We ran LDA (VWN) calculations in FLEUR MaX-R8.1 on 8 crystals that contain tin, and the table shows the resulting band gaps. Before these calculations, all structures were relaxed with PBE+D3(BJ). While the other values are calculated, the mean atomic mass is read off from the composition given by the formula.

| crystal | structure | mean atomic mass (u) | band gap (eV) |
|---|---|---|---|
| Sn2SeS3 | P2/m | 69 | 0.804 |
| HfSnP2I2 | Pm | 102 | 0.000 |
| PtSn2Te6 | P-3m1 | 133 | 0.000 |
| PtSnSe2S2 | P2/m | 89 | 0.153 |
| NbSnSe2S2 | P3m1 | 72 | 0.000 |
| PtSnSe4 | P2/m | 105 | 0.000 |
| Sn2SeS3 | Pmc2_1 | 69 | 0.555 |
| PtSnSe2S2 | Pm | 89 | 0.158 |

There is a general tendency for the mean atomic mass to be lower in crystals whose band gap is larger, with some exceptions. One exception to this is PtSnSe2S2 (P2/m), which has a larger band gap than NbSnSe2S2 (0.153 eV against 0.000 eV), yet its mean atomic mass of 89 u is higher than the 72 u of NbSnSe2S2. If we separate out the 5 crystals that contain sulfur, their mean band gap is 0.334 eV, against 0.000 eV for the remainder of the table. The calculations cannot confirm that all of these crystals can be produced, and some of them have so far existed only on paper.